Computed band gap, volume per atom, formation energy and density of crystals of space group Pnma

The table below contains 17 crystals of space group Pnma. For each of them it gives the band gap, volume per atom, formation energy and density, which were calculated with rev-vdW-DF2 using VASP 6.6.1.

```
crystal  band gap (eV)  volume per atom (Å³)  formation energy (eV/atom)  density (g/cm³)
GeICl             2.43                 29.96                     -0.7806            4.341
In2SeS            0.46                 28.51                     -0.5365            4.960
Sb2Se3            0.78                 27.36                     -0.2663            5.832
AsSI              1.22                 27.06                     -0.3787            4.784
BiSCl             1.76                 25.69                     -0.8040            5.957
HgS               1.27                 24.79                     -0.1748            7.792
As2Se3            0.48                 24.31                     -0.1033            5.284
Y2Se3             0.35                 24.22                     -1.9543            5.687
Lu2S3             0.59                 20.05                     -2.1640            7.390
GePbO2            1.76                 17.14                     -1.3006            7.553
CdGeO2            1.67                 15.14                     -1.1304            5.952
SnSO4             3.82                 13.69                     -1.5335            4.342
MgGeO2            1.28                 13.67                     -2.0909            3.916
LaScO3            3.92                 13.33                     -3.7898            5.776
MoO3              1.75                 12.77                     -2.0823            4.679
ScHO2             4.61                  9.89                     -2.7761            3.273
LiCoPO4           0.29                  9.85                     -1.9833            3.874
```

Crystals with a higher formation energy mostly have a larger volume per atom as well, though not in every case. Not every pair follows the trend. As2Se3, whose formation energy is higher than that of GeICl (-0.1033 eV/atom versus -0.7806 eV/atom), has a volume per atom of 24.31 Å³, which is smaller than the 29.96 Å³ found for GeICl.